**Table of crystals of space group P-62m with formation energy, density and lattice parameter a**

For 11 crystals of space group P-62m I calculated the formation energy, density and lattice parameter a with OFR2, using VASP 6.6.1, and collected the results in the table below. Only the mean atomic mass is not a result of the calculations, since it is just the formula weight divided by the number of atoms.

```json
[
  {"crystal": "ScTa5", "formation energy (eV/atom)": 0.3014, "density (g/cm³)": 13.96, "a (Å)": 5.1466, "mean atomic mass (u)": 158.28},
  {"crystal": "ScTi5", "formation energy (eV/atom)": 0.0308, "density (g/cm³)": 4.38, "a (Å)": 5.1692, "mean atomic mass (u)": 47.38},
  {"crystal": "ScHf5", "formation energy (eV/atom)": -0.0095, "density (g/cm³)": 11.81, "a (Å)": 5.5158, "mean atomic mass (u)": 156.23},
  {"crystal": "Al6Sb5As", "formation energy (eV/atom)": -0.0409, "density (g/cm³)": 5.27, "a (Å)": 6.9966, "mean atomic mass (u)": 70.47},
  {"crystal": "Pd5Mo", "formation energy (eV/atom)": -0.0680, "density (g/cm³)": 11.91, "a (Å)": 4.7716, "mean atomic mass (u)": 104.68},
  {"crystal": "Pt5Mo", "formation energy (eV/atom)": -0.1800, "density (g/cm³)": 19.65, "a (Å)": 4.7922, "mean atomic mass (u)": 178.56},
  {"crystal": "Zr3Al3Ag2Pd", "formation energy (eV/atom)": -0.4653, "density (g/cm³)": 6.94, "a (Å)": 6.7338, "mean atomic mass (u)": 75.20},
  {"crystal": "Ti3Ta3SiGe2", "formation energy (eV/atom)": -0.5383, "density (g/cm³)": 10.01, "a (Å)": 6.7898, "mean atomic mass (u)": 95.53},
  {"crystal": "Zr3Ti3SiGe2", "formation energy (eV/atom)": -0.8215, "density (g/cm³)": 6.17, "a (Å)": 7.0090, "mean atomic mass (u)": 65.62},
  {"crystal": "Zr3Al3PdRh2", "formation energy (eV/atom)": -0.8512, "density (g/cm³)": 7.21, "a (Å)": 7.1795, "mean atomic mass (u)": 74.10},
  {"crystal": "Zr3Al3PdIr2", "formation energy (eV/atom)": -0.9216, "density (g/cm³)": 9.09, "a (Å)": 7.1857, "mean atomic mass (u)": 93.94}
]
```

In this set, ScTa5 has the highest formation energy, 0.3014 eV/atom, and Zr3Al3PdIr2 the lowest, -0.9216 eV/atom. There is a general tendency for the formation energy to be lower when the lattice parameter a is larger, but it is a tendency, not a strict rule. Compare ScTi5 with Pd5Mo. Although ScTi5 has the larger lattice parameter a, 5.1692 Å against 4.7716 Å, its formation energy of 0.0308 eV/atom is higher than that of Pd5Mo, -0.0680 eV/atom. Although Al6Sb5As and Zr3Ti3SiGe2 nearly match in lattice parameter a (6.9966 Å, 7.0090 Å), their formation energy values of -0.0409 eV/atom and -0.8215 eV/atom are clearly apart. The mean formation energy is -0.7649 eV/atom for the 4 crystals that contain zirconium and -0.0721 eV/atom for all the others. A word of caution: this kind of calculation says nothing about whether each crystal can actually be made, and some are known only on paper.